The calculations used PBE in VASP and cover 9 crystals that contain carbon. For each, the table gives the bulk modulus and estimated Vickers hardness.

| crystal | bulk modulus (GPa) | estimated Vickers hardness (GPa) |
|---|---|---|
| Si4GeC3 (P-43m) | 152 | 16.3 |
| SiC (P6_3mc) | 213 | 28.1 |
| SiGe2C3 (Cm) | 166 | 20.5 |
| Si2SnC3 (Imm2) | 179 | 21.4 |
| Ge5C3 (P-43m) | 122 | 14.3 |
| SnC3 (P-4m2) | 197 | 19.0 |
| Si4SnC5 (I-4m2) | 191 | 23.2 |
| Si5SnC6 (Cm) | 194 | 24.3 |
| SiC2 (P3m1) | 239 | 30.0 |

The estimated Vickers hardness mostly increases with the bulk modulus, so a higher bulk modulus usually means a higher estimated Vickers hardness. SnC3 and Si2SnC3 run against this tendency. SnC3 has the higher bulk modulus of the two (197 GPa against 179 GPa), yet its estimated Vickers hardness is lower (19.0 GPa against 21.4 GPa).